## Calculated outward shift of the neighbours and defect formation energy for indium vacancies

Listed below are the outward shift of the neighbours and defect formation energy of 9 indium vacancies. All values were calculated with PET-OMat-S using UPET 0.3.1.

| crystal | crystal structure | defect | mean outward shift of neighbours (Å) | defect formation energy (eV) |
|---|---|---|---|---|
| YGaIn2O6 | R3 | In vacancy (site 1 of 2), cell of 39 atoms | 0.25 | 8.108 |
| GaIn3O6 | R3 | In vacancy (site 3 of 3), cell of 39 atoms | 0.20 | 8.105 |
| AlIn5N6 | P3m1 | In vacancy (site 2 of 5), cell of 35 atoms | 0.18 | 5.914 |
| In2CuO4 | spinel | In vacancy, cell of 27 atoms | 0.20 | 5.762 |
| InAlN2 | Pmn2_1 | In vacancy, cell of 31 atoms | 0.15 | 5.583 |
| Sc2InN3 | P-3m1 | In vacancy, cell of 47 atoms | 0.09 | 4.169 |
| GaInP2 | P3m1 | In vacancy, cell of 35 atoms | -0.28 | 3.654 |
| Al3InP4 | Amm2 | In vacancy, cell of 31 atoms | 0.17 | 2.959 |
| AlGa3In2As6 | C2 | In vacancy (site 2 of 2), cell of 35 atoms | 0.14 | 2.298 |

A defect formation energy of 8.108 eV is calculated for the In vacancy in YGaIn2O6, the highest value in the table. The lowest, 2.298 eV, belongs to the In vacancy in AlGa3In2As6. Crystals with a higher defect formation energy tend to have a larger outward shift of the neighbours as well. The In vacancy in Sc2InN3 does not follow this tendency. Compared with the In vacancy in Al3InP4, it has the higher defect formation energy (4.169 eV against 2.959 eV), but the smaller outward shift of the neighbours (0.09 Å against 0.17 Å).